The maximum atomic spin moment and formation energy of crystals that contain manganese

I used VASP 6.6.1 with PBE to calculate the maximum atomic spin moment and formation energy for 9 crystals that contain manganese. The table gives the values I obtained. The column with the mean atomic mass only depends on the formula, so it is not a calculated result.

\begin{tabular}{lrrrr}
\hline
crystal & structure & max. spin moment of an atom (μB) & formation energy (eV/atom) & mean atomic mass (u) \\
\hline
TiMn2P & I4\_1/amd & 0.00 & -0.74 & 47.2 \\
Hf2Mn3Al & P6\_3/mmc & 0.00 & -0.32 & 91.5 \\
ScMnCr & Amm2 & 0.01 & -0.01 & 50.6 \\
V2Mn2AlB3 & P6\_3/mmc & 1.74 & -0.32 & 33.9 \\
Ta3Mn3Sn2 & P-6m2 & 1.94 & 0.12 & 118.1 \\
YMn11Re & Imm2 & 2.19 & -0.02 & 67.6 \\
VMn6Sn6 & P6/mmm & 2.37 & 0.06 & 84.1 \\
Lu2Mn3Si6 & Cmmm & 2.62 & -0.31 & 62.1 \\
MnZn4Be8 & I4/mmm & 3.05 & 0.13 & 29.9 \\
\hline
\end{tabular}

In general I found that a larger maximum atomic spin moment goes together with a higher formation energy, but not in every case. For Lu2Mn3Si6 and Ta3Mn3Sn2, the relation is reversed. The maximum atomic spin moment of Lu2Mn3Si6 is larger (2.62 μB against 1.94 μB), but its formation energy is lower (-0.31 eV/atom against 0.12 eV/atom).